Quantum ESPRESSO calculations at the WC level supplied the work function and density of states near the Fermi level of the 7 films with (11-20) faces collected here. The atomic positions and cell shapes were taken from PBE relaxations done beforehand.

```
crystal        crystal structure    film  work function (eV)  DOS within 0.2 eV of the Fermi level (states/eV per atom)
PdTe(11-20)            NiAs type  10.5 Å               4.749                                                      0.572
WN(11-20)                WC type   8.6 Å               4.564                                                      0.516
TiCuSb(11-20)           P6_3/mmc   9.0 Å               4.282                                                      1.086
NbN(11-20)               WC type   8.9 Å               4.150                                                      0.554
In(11-20)                   R-3m   9.0 Å               3.714                                                      0.474
Re(11-20)                    hcp   9.7 Å               4.487                                                      0.708
WSi3C4(11-20)               P3m1   7.8 Å               4.848                                                      0.269
```

Of all the crystals listed, WSi3C4(11-20) has the largest work function (4.848 eV) and In(11-20) the smallest work function (3.714 eV). Knowing the work function of a crystal here says little about its density of states near the Fermi level.